The table below lists the lattice parameter b, band gap and lattice parameter a of 10 crystals of space group P-1 that contain oxygen. All values were calculated with PBE in GPAW 26.7.0.

\begin{tabular}{lrrr}
\hline
crystal & b (Å) & band gap (eV) & a (Å) \\
\hline
NaZnP2HO7 & 6.63 & 4.47 & 6.590 \\
VBi2SbO8 & 5.58 & 1.11 & 4.892 \\
HfSiSn2O8 & 5.02 & 2.38 & 4.978 \\
Al2SnO5 & 7.57 & 2.31 & 5.830 \\
BiSbAs2O10 & 5.75 & 1.15 & 5.534 \\
HfSi2GeO8 & 5.28 & 2.48 & 4.482 \\
Rb4SnO4 & 6.91 & 2.18 & 6.908 \\
SiGeSn2O8 & 5.44 & 1.34 & 4.642 \\
Hf2SiGeO8 & 5.46 & 2.66 & 4.658 \\
CaFe2O4 & 5.79 & 0.00 & 5.737 \\
\hline
\end{tabular}

Among the crystals in the table, Rb4SnO4 has the largest lattice parameter a (6.908 Å) and HfSi2GeO8 has the smallest lattice parameter a (4.482 Å). In most cases, a larger lattice parameter b goes together with a larger lattice parameter a. SiGeSn2O8 is an exception to this trend: its lattice parameter b is larger than that of HfSiSn2O8 (5.44 Å against 5.02 Å), yet its lattice parameter a is smaller (4.642 Å against 4.978 Å). Averaged over the 4 crystals that contain silicon, the lattice parameter a is 4.690 Å. For the others, the mean is 5.915 Å.